The table lists the densities of states near the Fermi level of 6 crystals of space group Cm, calculated with rSCAN in VASP. The structures used here come from an earlier relaxation with PBE. The mean atomic masses are determined by the formulas, not by the calculations.

```
crystal       mean atomic mass (u)  DOS within 0.2 eV of the Fermi level (states/eV per atom)
Si3GeC6                         23                                                        0.2
AlBAs2                          47                                                        0.1
GeSn3C6                         50                                                        0.2
GePb3C6                         77                                                        0.3
La2Ga3Ir2Sb3                   124                                                        0.3
PbBi3                          209                                                        0.6
```

PbBi3 has the highest density of states near the Fermi level in the table (0.6 states/eV per atom). The lowest density of states near the Fermi level is found for AlBAs2 (0.1 states/eV per atom). There is a general tendency for the mean atomic mass to be higher where the density of states near the Fermi level is higher. The tendency does not hold for Si3GeC6 and AlBAs2. The density of states near the Fermi level of Si3GeC6, 0.2 states/eV per atom, is higher than that of AlBAs2, 0.1 states/eV per atom, but its mean atomic mass, 23 u, is lower than the 47 u of AlBAs2.